Computed band gaps of crystals that contain arsenic

Here are the calculated band gaps for 6 crystals that contain arsenic, obtained with PBE+U in GPAW. The crystal structures had been relaxed with PBEsol before these calculations. The mean atomic mass is not an output of the calculations but is fixed by the formula. Whether each of these crystals can actually be made is not something these calculations show. Some are known only on paper.

```
crystal              band gap (eV)  mean atomic mass (u)
LaFeAsO (P4/nmm)             0.000                 71.42
BaSrNiAsO6 (F-43m)           0.000                 45.46
BaSrNiAsO6 (P4/nmm)          0.000                 45.46
Li2TaAsO6 (R-3)              2.899                 36.57
CoAsO3 (P4mm)                0.215                 36.37
VZn2AsO7 (C2/m)              2.730                 33.51
```

Crystals with a higher mean atomic mass mostly have a smaller band gap, though not without exceptions. An exception is Li2TaAsO6: its mean atomic mass is higher than that of CoAsO3 (36.57 u against 36.37 u), yet its band gap is larger (2.899 eV against 0.215 eV).